# Calculated band gap, mean nearest-neighbour distance and formation energy of crystals that contain indium

Listed below are 15 crystals that contain indium with their band gap, mean nearest-neighbour distance and formation energy, as computed with LDA in ABINIT. Values of the mean atomic mass were not calculated but follow from the composition stated in the formula.

| crystal | band gap (eV) | mean atomic mass (u) | mean nearest-neighbour distance (Å) | formation energy (eV/atom) |
|---|---|---|---|---|
| ScInO3 (R3c) | 3.0 | 41.55 | 2.0510 | −2.8724 |
| In2O3 (R-3c) | 1.3 | 55.53 | 2.1074 | −1.8760 |
| AlInP2 (R3m) | 1.2 | 50.94 | 2.3874 | −0.3885 |
| InAlN2 (P3m1) | 1.1 | 42.45 | 1.9348 | −0.8816 |
| YScInN3 (P3m1) | 1.1 | 48.45 | 2.2844 | −1.4610 |
| InAlN2 (P-6m2) | 0.9 | 42.45 | 2.0339 | −0.6216 |
| AlInAs2 (R3m) | 0.6 | 72.91 | 2.4747 | −0.3194 |
| In3SbP2 (I-4m2) | 0.0 | 88.03 | 2.5827 | −0.1296 |
| InAuSb2 (P3m1) | 0.0 | 138.83 | 2.6698 | 0.1137 |
| InIrP (half-Heusler) | 0.0 | 112.67 | 2.5953 | −0.0084 |
| Sc6InSnC2 (Fm-3m) | 0.0 | 52.73 | 2.4065 | −0.8439 |
| In3SbAs2 (I-4m2) | 0.0 | 102.68 | 2.6502 | −0.1465 |
| VInFe2 (Heusler) | 0.0 | 69.36 | 2.5229 | 0.0063 |
| Ga2InAs2N (P3m1) | 0.0 | 69.69 | 2.2321 | −0.0541 |
| InIrBi (half-Heusler) | 0.0 | 172.01 | 2.7886 | −0.0266 |

The largest and smallest values of the mean nearest-neighbour distance are those of InIrBi (2.7886 Å) and InAlN2 (P3m1) (1.9348 Å). The table shows a tendency for the mean nearest-neighbour distance to rise with the mean atomic mass. Ga2InAs2N departs from this tendency: its mean atomic mass is higher than that of Sc6InSnC2 (69.69 u against 52.73 u), yet its mean nearest-neighbour distance is smaller (2.2321 Å against 2.4065 Å).